## Table of Poisson's ratio and elastic constant C44, crystals that contain palladium

For 10 crystals that contain palladium, the Poisson's ratio and elastic constant C44 were calculated in UPET 0.3.1 with PET-OMat-S. The results are tabulated here.

```
crystal      structure  Poisson's ratio  C44 (GPa)
LaPd3       Cu3Au type           0.3154       48.2
CoNi4Pd2Pt        P4mm           0.3161      106.6
Co3PdSi3Ge          R3           0.3252       70.0
Mg2Pd           P6_222           0.3308       15.9
LaPd2Si3        P6/mmm           0.3503       32.4
LiMgCdPd         F-43m           0.3520       43.0
In2AuPd2          P3m1           0.3920       14.8
LaPd2Si           R-3m           0.3997       11.4
AuPdSn2           P3m1           0.4127       30.3
Zn2AuPdGe2         R3m           0.4490        8.1
```

LaPd3 sits at the bottom in Poisson's ratio with 0.3154. Zn2AuPdGe2 sits at the top with 0.4490. In most cases, the elastic constant C44 is lower where the Poisson's ratio is higher. Compare LiMgCdPd and Mg2Pd: Poisson's ratio 0.3520 against 0.3308, elastic constant C44 43.0 GPa against 15.9 GPa. Despite the higher Poisson's ratio, LiMgCdPd has the higher elastic constant C44.